Computed maximum gap near the Fermi level and maximum atomic spin moment for a set of point defects in crystals that contain silicon

The following table contains calculated values of maximum gap near the Fermi level and maximum atomic spin moment for 6 point defects in crystals that contain silicon. The calculations were carried out in GPAW with PBE. A different method, PBEsol, had been used to relax the crystal structures before these calculations were made.

\begin{tabular}{lrrrr}
\hline
crystal & crystal structure & defect & max. gap near the Fermi level (eV) & max. spin moment of an atom (μB) \\
\hline
Si3N4 & P6\_3/m & 3.12\% C & 2.9 & 0.23 \\
Hf2SiSnO8 & Imm2 & Hf vacancy (site 2 of 2), cell of 23 atoms & 2.2 & 0.37 \\
Si3Ge3N8 & P-6 & S-doped, cell of 28 atoms & 1.5 & 0.19 \\
SiO2 & P4\_2/mnm & P-doped, cell of 24 atoms & 1.3 & 0.34 \\
HfSiC2 & P3m1 & Sb-doped, cell of 32 atoms & 0.8 & 0.08 \\
ZnSiAs2 & I-42d & As vacancy, cell of 31 atoms & 0.4 & 0.10 \\
\hline
\end{tabular}

- When the crystals are compared in pairs, the one with the larger maximum gap near the Fermi level usually also has the larger maximum atomic spin moment.
- Not all crystals follow the trend, as Si3N4 with 3.12% C and the Hf vacancy in Hf2SiSnO8 show. The maximum gap near the Fermi level is larger for Si3N4 with 3.12% C (2.9 eV versus 2.2 eV), but the maximum atomic spin moment of Si3N4 with 3.12% C, 0.23 μB, is smaller than that of the Hf vacancy in Hf2SiSnO8, 0.37 μB.
- The maximum gap near the Fermi level ranges from 0.4 eV for the As vacancy in ZnSiAs2 to 2.9 eV for Si3N4 with 3.12% C.